Comparison of crystals that contain bismuth by band gap and effective hole mass

The table lists band gap and effective hole mass for 8 crystals that contain bismuth, calculated with GLLB-SC in GPAW. All structures were relaxed with rev-vdW-DF2 before these calculations.

| crystal | structure | band gap (eV) | hole mass (mₑ) |
|---|---|---|---|
| Ge2BiSb3Se8 | Cm | 0.49 | 0.3 |
| GeSnBi4S8 | C2/m | 1.19 | 0.6 |
| GeBiSbTe4 | P2_1/m | 0.72 | 0.1 |
| GeBi3SbSe7 | P3m1 | 0.62 | 0.2 |
| PbBi2Sb2Te7 | P3m1 | 0.52 | 0.1 |
| CdBi4Te7 | P-3m1 | 0.64 | 0.2 |
| Ge2BiSb3Te8 | Cm | 0.39 | 0.3 |
| GeBiSb3Te7 | P3m1 | 0.44 | 0.1 |

The band gap is largest for GeSnBi4S8, at 1.19 eV, and smallest for Ge2BiSb3Te8, at 0.39 eV. No clear trend links effective hole mass to band gap in this table. The 5 crystals that contain tellurium have a mean band gap of 0.54 eV, the rest 0.77 eV.